Listed are 9 crystals of three elements together with their effective electron mass, effective hole mass and formation energy. The values were calculated in GPAW 26.7.0 with r2SCAN. The mean atomic mass in the table is not a result of the calculations but follows directly from the chemical formula.

```json
[
  {"crystal": "Ti3SiC4", "structure": "P-43m", "electron mass (mₑ)": 0.8, "hole mass (mₑ)": 1.3, "formation energy (eV/atom)": -0.2188, "mean atomic mass (u)": 27.47},
  {"crystal": "Al2BN3", "structure": "P6_3mc", "electron mass (mₑ)": 0.5, "hole mass (mₑ)": 0.8, "formation energy (eV/atom)": -1.1985, "mean atomic mass (u)": 17.80},
  {"crystal": "CsAu3S2", "structure": "P-3m1", "electron mass (mₑ)": 0.4, "hole mass (mₑ)": 0.6, "formation energy (eV/atom)": -0.5674, "mean atomic mass (u)": 131.32},
  {"crystal": "Si10GeSn", "structure": "Cm", "electron mass (mₑ)": 0.3, "hole mass (mₑ)": 0.2, "formation energy (eV/atom)": 0.0655, "mean atomic mass (u)": 39.35},
  {"crystal": "ZnGa2S4", "structure": "I-4", "electron mass (mₑ)": 0.2, "hole mass (mₑ)": 0.5, "formation energy (eV/atom)": -0.9109, "mean atomic mass (u)": 47.58},
  {"crystal": "Tl3SbBr6", "structure": "Fm-3m", "electron mass (mₑ)": 0.2, "hole mass (mₑ)": 0.1, "formation energy (eV/atom)": -0.8761, "mean atomic mass (u)": 121.43},
  {"crystal": "Zn2SeS", "structure": "Cm", "electron mass (mₑ)": 0.2, "hole mass (mₑ)": 0.4, "formation energy (eV/atom)": -0.9183, "mean atomic mass (u)": 60.45},
  {"crystal": "KSnAs", "structure": "P6_3mc", "electron mass (mₑ)": 0.1, "hole mass (mₑ)": 0.4, "formation energy (eV/atom)": -0.4998, "mean atomic mass (u)": 77.58},
  {"crystal": "GaInP2", "structure": "P-4m2", "electron mass (mₑ)": 0.1, "hole mass (mₑ)": 0.2, "formation energy (eV/atom)": -0.4217, "mean atomic mass (u)": 61.62}
]
```

Among the crystals listed, Ti3SiC4 has the largest effective hole mass, at 1.3 mₑ, and Tl3SbBr6 the smallest, at 0.1 mₑ. A tendency can be seen for the effective electron mass to be larger in those crystals whose effective hole mass is larger. KSnAs and Tl3SbBr6 illustrate that the relation is not strict: KSnAs has the larger effective hole mass of the two (0.4 mₑ against 0.1 mₑ), yet the smaller effective electron mass (0.1 mₑ against 0.2 mₑ). ZnGa2S4 and Si10GeSn likewise depart from the tendency: ZnGa2S4 has the larger effective hole mass (0.5 mₑ against 0.2 mₑ), but its effective electron mass of 0.2 mₑ is smaller than that of Si10GeSn, which is 0.3 mₑ.